Table of work function and density of states near the Fermi level for films with (001) faces

The table below lists work function and density of states near the Fermi level for 11 films with (001) faces, all calculated with PBE in VASP 6.6.1. The crystal structures had been relaxed with PBEsol before these calculations.

```json
[
  {"crystal": "Ti3Mo2Ge10(001)", "crystal structure": "–", "film": "11 Å, Mo at the surface", "work function (eV)": 4.456, "DOS within 0.2 eV of the Fermi level (states/eV per atom)": 0.734},
  {"crystal": "NbGe2(001)", "crystal structure": "I4/mmm", "film": "4.2 Å", "work function (eV)": 4.321, "DOS within 0.2 eV of the Fermi level (states/eV per atom)": 0.688},
  {"crystal": "ZrSiGe(001)", "crystal structure": "C2/c", "film": "4.5 Å", "work function (eV)": 3.605, "DOS within 0.2 eV of the Fermi level (states/eV per atom)": 0.683},
  {"crystal": "ScGe(001)", "crystal structure": "Cmcm", "film": "9.3 Å", "work function (eV)": 3.739, "DOS within 0.2 eV of the Fermi level (states/eV per atom)": 0.493},
  {"crystal": "MoP4(001)", "crystal structure": "C2/c", "film": "5.4 Å", "work function (eV)": 4.965, "DOS within 0.2 eV of the Fermi level (states/eV per atom)": 0.358},
  {"crystal": "NbH(001)", "crystal structure": "I4/mmm", "film": "9.8 Å", "work function (eV)": 3.760, "DOS within 0.2 eV of the Fermi level (states/eV per atom)": 0.952},
  {"crystal": "Ge3Sn4(001)", "crystal structure": "C2/m", "film": "6.1 Å", "work function (eV)": 3.979, "DOS within 0.2 eV of the Fermi level (states/eV per atom)": 0.400},
  {"crystal": "Ti3Sn(001)", "crystal structure": "Cmcm", "film": "4.7 Å", "work function (eV)": 4.232, "DOS within 0.2 eV of the Fermi level (states/eV per atom)": 1.935},
  {"crystal": "Ru(001)", "crystal structure": "fcc", "film": "16.9 Å", "work function (eV)": 4.875, "DOS within 0.2 eV of the Fermi level (states/eV per atom)": 1.283},
  {"crystal": "CoNiSi2(001)", "crystal structure": "P2_1", "film": "8.8 Å", "work function (eV)": 4.678, "DOS within 0.2 eV of the Fermi level (states/eV per atom)": 0.500},
  {"crystal": "TiPdSi2(001)", "crystal structure": "P2_1/m", "film": "13.7 Å", "work function (eV)": 4.884, "DOS within 0.2 eV of the Fermi level (states/eV per atom)": 0.559}
]
```

In this set, the density of states near the Fermi level does not follow the work function in any recognizable way. Between MoP4(001), at 0.358 states/eV per atom, and Ti3Sn(001), at 1.935 states/eV per atom, lie all other densities of states near the Fermi level of the table. Similar work function does not imply similar density of states near the Fermi level: Ru(001) (4.875 eV, 1.283 states/eV per atom) and TiPdSi2(001) (4.884 eV, 0.559 states/eV per atom) show this. The 3 crystals that contain titanium have a mean density of states near the Fermi level of 1.076 states/eV per atom. The others average 0.670 states/eV per atom.